What follows is a table of 15 crystals that contain arsenic. The bulk modulus, minimum optical phonon frequency and volume per atom given for each were calculated in VASP with PBEsol.

| crystal | bulk modulus (GPa) | min. optical phonon at Γ (cm⁻¹) | volume per atom (Å³) |
|---|---|---|---|
| Ga2InSb2As (Imm2) | 53 | 51.33 | 28.5 |
| Ga2InBi2As (I-4m2) | 45 | 15.96 | 30.4 |
| Ba2PbAs2 (Cmc2_1) | 33 | 39.99 | 33.3 |
| BaFe2As2 (I4/mmm) | 86 | 98.16 | 19.0 |
| AlHgAsSe (R3m) | 61 | 33.13 | 25.5 |
| BiAsO4 (Cmmm) | 161 | 66.58 | 12.8 |
| MgHgGe2As4 (I-4) | 59 | 36.49 | 24.9 |
| In3SbAsP (Cm) | 54 | 44.02 | 29.2 |
| Ca3GeAs (Pm-3m) | 35 | −35.59 | 32.1 |
| Ga3In3AsP5 (P3m1) | 71 | 35.09 | 23.1 |
| AlB3As4 (Amm2) | 111 | 69.49 | 15.9 |
| Al2InAs2P (Cm) | 71 | 68.00 | 23.6 |
| Ga4AsP3 (P-4m2) | 81 | 73.53 | 20.7 |
| LiHgAs (half-Heusler) | 53 | 115.76 | 20.6 |
| WAs2 (C2/m) | 165 | 117.58 | 16.7 |

A larger volume per atom mostly goes together with a lower minimum optical phonon frequency in this table, although some crystals depart from this. The tendency does not hold for Ga2InSb2As and Ga3In3AsP5. Here the crystal with the larger volume per atom, Ga2InSb2As (28.5 Å³ against 23.1 Å³), has the higher minimum optical phonon frequency: 51.33 cm⁻¹ against 35.09 cm⁻¹. The minimum optical phonon frequency spans a range from −35.59 cm⁻¹ for Ca3GeAs up to 117.58 cm⁻¹ for WAs2. A minus sign in front of a phonon frequency in this table marks it as imaginary, and an imaginary frequency shows that this form of the structure is not stable.